## Notes on density and volume per atom in crystals of space group P-4m2

Calculated density and volume per atom for 11 crystals of space group P-4m2 (PBEsol, VASP 6.6.1). The mean atomic mass is not a calculated result but follows from the formula.

```
crystal	density (g/cm³)	volume per atom (Å³)	mean atomic mass (u)
SrHfBi4Sb2	9.893	28.23	168
Mg3Au8Pd	13.078	18.57	146
GaTlSb2	6.626	32.43	129
In3CuSb2Te2	5.856	32.14	113
Zr2NiPtGe2	9.011	17.86	97
Al2CuPtRu2	8.859	16.08	86
La2FeRuSi2	6.793	20.00	82
Y3Ge2F	5.176	23.04	72
NbAsO4	5.933	10.81	39
ZrTi2SnO8	5.731	10.47	36
Ti3SiO8	1.857	22.33	25
```

Of all entries, Mg3Au8Pd shows the highest density (13.078 g/cm³) and Ti3SiO8 the lowest (1.857 g/cm³). Where the density is higher, the mean atomic mass tends to be higher as well. Against the trend, La2FeRuSi2 has a mean atomic mass of 82 u, lower than the 113 u of In3CuSb2Te2, even though its density of 6.793 g/cm³ is higher than the 5.856 g/cm³ of In3CuSb2Te2. Why In3CuSb2Te2 is less dense than La2FeRuSi2 despite its heavier atoms: each atom takes up more space (32.14 Å³ against 20.00 Å³). Since density is mass over volume per atom, that accounts for it. The same happens with Zr2NiPtGe2 against GaTlSb2. Zr2NiPtGe2 shows the higher density, 9.011 g/cm³ to 6.626 g/cm³, while its mean atomic mass of 97 u is lower than the 129 u of GaTlSb2. GaTlSb2 is the less dense of the two even though its atoms are heavier. The reason is that they take up more room: 32.43 Å³ per atom against 17.86 Å³ for Zr2NiPtGe2. The density hardly differs between In3CuSb2Te2 (5.856 g/cm³) and NbAsO4 (5.933 g/cm³), yet the mean atomic mass does: 113 u against 39 u. Averaged over the 3 crystals that contain oxygen, the density is 4.507 g/cm³. The remaining crystals average 8.162 g/cm³.